## Films that contain cadmium and their work function and density of states near the Fermi level

Below, the table shows the work function and density of states near the Fermi level of 6 films that contain cadmium, as we calculate them with PBE in PySCF. The calculations use crystal structures that we relax beforehand with PBEsol.

| crystal | crystal structure | film | work function (eV) | DOS within 0.2 eV of the Fermi level (states/eV per atom) |
|---|---|---|---|---|
| Li2ZnCd(111) | – | 8 Å, Zn at the surface | 2.67 | 0.46 |
| In2Cd(001) | C2/m | 22.8 Å | 3.94 | 0.43 |
| Li2InCd(111) | – | 8 Å, In at the surface | 4.16 | 0.43 |
| LiCd(111) | – | 8 Å, Cd at the surface | 3.96 | 0.41 |
| CdSnAsP(11-20) | R3m | 6.4 Å | 5.09 | 0.35 |
| CdAgSb(110) | half-Heusler | 9.3 Å | 4.29 | 0.29 |

The highest density of states near the Fermi level we find is that of Li2ZnCd(111), 0.46 states/eV per atom, and the lowest density of states near the Fermi level is that of CdAgSb(110), 0.29 states/eV per atom. As a rule, the table shows a lower density of states near the Fermi level for crystals whose work function is larger. Li2InCd(111) does not follow this trend. Its work function is larger than that of LiCd(111) (4.16 eV against 3.96 eV), but its density of states near the Fermi level is higher (0.43 states/eV per atom against 0.41 states/eV per atom). For the density of states near the Fermi level, we find a mean of 0.43 states/eV per atom among the 3 crystals that contain lithium and a mean of 0.36 states/eV per atom among the others.